Calculations with PBEsol+SOC in VASP 6.6.1 were carried out for 10 point defects in crystals that contain nitrogen, and the resulting maximum atomic orbital moment and maximum atomic spin moment are tabulated below. All structures had been relaxed with r2SCAN before the values were calculated.

| crystal | crystal structure | defect | max. orbital moment of an atom (μB) | max. spin moment of an atom (μB) |
|---|---|---|---|---|
| BN | wurtzite | Cu-doped, cell of 48 atoms | 0.080 | 0.7 |
| Sc3Al4GaN8 | Cm | Al vacancy (site 1 of 4), cell of 31 atoms | 0.000 | 0.3 |
| Mg3BN3 | P6_3/mmc | Ge-doped, cell of 42 atoms | 0.051 | 0.3 |
| SiGe3Sn2N8 | R3m | Ge vacancy, cell of 27 atoms | 0.002 | 0.5 |
| Mg3N2 | P6_3/mmc | C-doped, cell of 70 atoms | 0.003 | 0.3 |
| GaN | zinc blende | Mn-doped, cell of 32 atoms | 0.078 | 3.5 |
| SiGe4SnN8 | I-4 | In-doped, cell of 28 atoms | 0.000 | 0.3 |
| Si3Ge3N8 | Cc | Si vacancy (site 1 of 3), cell of 27 atoms | 0.002 | 0.6 |
| Zn3MoN4 | Pmn2_1 | O-doped, cell of 32 atoms | 0.036 | 0.5 |
| CuBC4N4 | P-43m | Co-doped, cell of 40 atoms | 0.425 | 1.8 |

Averaged over the 3 crystals that contain boron, the maximum atomic orbital moment is 0.185 μB. Over the other crystals it is 0.017 μB. The maximum atomic orbital moment mostly increases along with the maximum atomic spin moment. This does not hold for the Si vacancy in Si3Ge3N8 and Ge-doped Mg3BN3. The maximum atomic spin moment of the Si vacancy in Si3Ge3N8 is larger, 0.6 μB against 0.3 μB, while its maximum atomic orbital moment is smaller, 0.002 μB against 0.051 μB.